**Screening of crystals that contain gold: mean nearest-neighbour distance and density**

Listed below are the mean nearest-neighbour distance and density of 12 crystals that contain gold, as obtained from calculations at the PBEsol level with VASP.

```
crystal    structure  mean nearest-neighbour distance (Å)  density (g/cm³)
Au4PF          P-43m                                 2.20            10.59
Ni3Au          Fm-3m                                 2.51            12.76
AlCu2Au        F-43m                                 2.60            10.74
NiAu3       P6_3/mmc                                 2.74            17.51
LiAu3       P6_3/mmc                                 2.76            15.61
Mg3Au8Pd       P-4m2                                 2.77            13.08
Na4Au3          Cmmm                                 2.84             8.08
Au2PtSn      Heusler                                 2.84            16.59
Ag3Au3Sn2        R3m                                 2.86            12.92
InAg2Au         F222                                 2.91            12.33
LaAuSn        P6_3mc                                 2.92             9.98
Ag3Au3Sb2      P-6m2                                 2.93            12.83
```

The mean nearest-neighbour distance ranges from 2.20 Å for Au4PF to 2.93 Å for Ag3Au3Sb2. Within this set, the density offers no reliable guide to the mean nearest-neighbour distance.